Calculated density and lattice parameter a of crystals of space group P3m1 that contain sulfur

For 10 crystals of space group P3m1 that contain sulfur, the density and lattice parameter a were calculated with PET-OMAD-S using UPET 0.3.1. The results are given in the table below. The mean atomic mass in the table was obtained from the chemical formula and was not a result of the calculations.

```
crystal        density (g/cm³)  mean atomic mass (u)  a (Å)
CuAsS2                     4.8                 50.65  3.661
MgCu2SeS2                  4.2                 49.08  3.778
Zn2CdS3                    4.5                 56.56  3.884
GeSn2Se2S                  5.8                 83.34  4.030
ZnCd2HgS4                  5.5                 77.38  4.032
Mg2Zn2Cd2Se5S              4.6                 69.26  4.111
Mg6Te2SeS3                 3.0                 48.02  4.226
MgPbSeS                    4.7                 85.63  4.274
MgHg2Te2S                  6.4                118.79  4.442
Sr3SiS                     3.3                 64.60  4.839
```

In most cases, a higher mean atomic mass was accompanied by a higher density. The trend was broken by Mg2Zn2Cd2Se5S and CuAsS2: although the mean atomic mass was higher for Mg2Zn2Cd2Se5S (69.26 u) than for CuAsS2 (50.65 u), the density of Mg2Zn2Cd2Se5S was lower, at 4.6 g/cm³ against 4.8 g/cm³.

Despite having heavier atoms, Mg2Zn2Cd2Se5S is less dense than CuAsS2. Its atoms occupy 24.927 Å³ each, compared with 17.661 Å³ for CuAsS2, and this accounts for the difference. The highest density in the set belonged to MgHg2Te2S, at 6.4 g/cm³, while Mg6Te2SeS3 had the lowest density, at 3.0 g/cm³.